## Results for sheets that contain tellurium, mean nearest-neighbour distance, in-plane Young's modulus and work function

Below you'll find mean nearest-neighbour distance, in-plane Young's modulus and work function of 6 sheets that contain tellurium, as calculated with PBE in GPAW 26.7.0.

```json
[
  {"crystal": "Ta2Te2C", "mean nearest-neighbour distance (Å)": 2.49, "in-plane Young's modulus (N/m)": 193.2, "work function (eV)": 4.25},
  {"crystal": "MoTeSe", "mean nearest-neighbour distance (Å)": 2.62, "in-plane Young's modulus (N/m)": 90.9, "work function (eV)": 4.70},
  {"crystal": "GeSn2Te6", "mean nearest-neighbour distance (Å)": 2.87, "in-plane Young's modulus (N/m)": 20.4, "work function (eV)": 5.10},
  {"crystal": "In2GeTe4", "mean nearest-neighbour distance (Å)": 2.92, "in-plane Young's modulus (N/m)": 70.7, "work function (eV)": 5.16},
  {"crystal": "SnTe2", "mean nearest-neighbour distance (Å)": 2.97, "in-plane Young's modulus (N/m)": 18.8, "work function (eV)": 5.17},
  {"crystal": "TlGeTe", "mean nearest-neighbour distance (Å)": 2.74, "in-plane Young's modulus (N/m)": 63.2, "work function (eV)": 5.29}
]
```

There is a tendency for work function and in-plane Young's modulus to move in opposite directions: where the work function is larger, the in-plane Young's modulus is usually lower. Not every crystal follows the trend. For In2GeTe4 the work function is 5.16 eV, larger than the 5.10 eV of GeSn2Te6, and still its in-plane Young's modulus (70.7 N/m) is higher than that of GeSn2Te6 (20.4 N/m). For the 3 entries that contain germanium, the mean work function comes to 5.18 eV. The remaining crystals average 4.71 eV. The largest work function in the table belongs to TlGeTe at 5.29 eV, and the smallest to Ta2Te2C at 4.25 eV.